The net spin moment per atom, degree of spin polarisation near the Fermi level and density of states near the Fermi level shown here for 6 crystals that contain ruthenium were not measured but calculated, with revPBE as implemented in VASP 6.6.1. Before these calculations, the structures were relaxed with PBEsol. The mean atomic mass required no calculation of the crystal and was obtained from the formula alone.

| crystal | structure | net moment per atom (μB) | degree of spin polarisation (%) | DOS within 0.2 eV of the Fermi level (states/eV per atom) | mean atomic mass (u) |
|---|---|---|---|---|---|
| NbRu2N3 | I4/mmm | 0.131 | 25.16 | 0.557 | 56.18 |
| ScAl2RuO6 | R3 | 0.100 | 99.81 | 0.551 | 29.60 |
| CoRu | P3m1 | 0.566 | 3.19 | 1.073 | 80.00 |
| RuPbO3 | I4/mcm | 0.270 | 40.39 | 0.571 | 71.25 |
| GaRu6Sn | P-6m2 | 0.254 | 2.94 | 1.333 | 99.36 |
| CaRuO3 | I4/mcm | 0.084 | 32.66 | 0.714 | 37.83 |

Crystals with a larger net spin moment per atom generally also had a higher mean atomic mass. A comparison of ScAl2RuO6 and CaRuO3 gave a contrary result: ScAl2RuO6 had a larger net spin moment per atom (0.100 μB, against 0.084 μB for CaRuO3), but its mean atomic mass was lower (29.60 u, against 37.83 u). Among the crystals in the table, 3 contain oxygen. Their mean net spin moment per atom was 0.151 μB, while that of the others was 0.317 μB. The net spin moment per atom ranged from 0.084 μB for CaRuO3 to 0.566 μB for CoRu.